### Table of calculated distance to the site's neighbours and change in volume per atom: point defects in crystals that contain nitrogen

Below are 9 point defects in crystals that contain nitrogen, each with its distance to the site's neighbours and change in volume per atom as calculated with MACE-MPA-0 in MACE.

| crystal | crystal structure | defect | mean distance to neighbours (Å) | change in volume (%) |
|---|---|---|---|---|
| Al2InN3 | Cmc2_1 | Si-doped, cell of 24 atoms | 1.815 | −0.48 |
| AlGa2In3N6 | P3m1 | Sn-doped, cell of 36 atoms | 2.122 | 1.44 |
| Si5GeN8 | I-4 | Bi-doped, cell of 56 atoms | 2.201 | 3.15 |
| Ti3CrN4 | P4/mmm | S-doped, cell of 32 atoms | 2.280 | 3.80 |
| ZrN | rock salt | 25% Nb | 2.284 | −2.65 |
| WMo3N4 | P-3m1 | Sb-doped, cell of 32 atoms | 2.339 | 2.39 |
| Hf5C2N3 | C2/m | S-doped, cell of 30 atoms | 2.448 | 2.59 |
| Na3N | P6/mmm | 25% O | 2.530 | −1.07 |
| In5As2P2N | R3m | 12.5% Se | 2.748 | 0.58 |

In5As2P2N with 12.5% Se has the largest distance to the site's neighbours in the table, at 2.748 Å, and Si-doped Al2InN3 the smallest, at 1.815 Å. We find no clear link between the distance to the site's neighbours and the change in volume per atom in this set. S-doped Ti3CrN4 and ZrN with 25% Nb have nearly the same distance to the site's neighbours (2.280 Å and 2.284 Å) but clearly different values of the change in volume per atom (3.80 % and −2.65 %).